For 10 calcium-doped crystals, the maximum gap near the Fermi level, distance to the site's neighbours and change in volume per atom were computed with r2SCAN using VASP, and the results are collected in the following table.

```
crystal    crystal structure                      defect  max. gap near the Fermi level (eV)  mean distance to neighbours (Å)  change in volume (%)
ZnO                 wurtzite  Ca-doped, cell of 36 atoms                               1.386                           2.1991                   2.2
Sc2InN3               I4/mmm  Ca-doped, cell of 30 atoms                               1.164                           2.3968                   1.6
Y2ScGaN4                R-3m  Ca-doped, cell of 32 atoms                               1.110                           2.4288                   0.0
SrO                rock salt  Ca-doped, cell of 32 atoms                               3.762                           2.5067                  -1.2
KLaTi2O6              P4/mmm  Ca-doped, cell of 40 atoms                               2.502                           2.7645                  -0.2
Sr2ZrTiO6               I4/m  Ca-doped, cell of 40 atoms                               3.144                           2.8180                  -0.7
SrCl2               fluorite  Ca-doped, cell of 48 atoms                               5.866                           2.9499                  -0.8
MgTe                wurtzite  Ca-doped, cell of 36 atoms                               3.132                           3.0231                   1.6
SrCd2As2               P-3m1  Ca-doped, cell of 30 atoms                               0.666                           3.1283                  -1.0
K4CdAs2                 R-3m  Ca-doped, cell of 28 atoms                               0.888                           3.6473                  -2.8
```

The smallest maximum gap near the Fermi level was calculated for Ca-doped SrCd2As2, 0.666 eV, whereas Ca-doped SrCl2 reaches the largest maximum gap near the Fermi level in the set, 5.866 eV. Within this set, the maximum gap near the Fermi level cannot be inferred from the distance to the site's neighbours in any clear way. For the subset of 4 crystals that contain strontium, the average maximum gap near the Fermi level amounts to 3.360 eV, whereas the other crystals average 1.697 eV.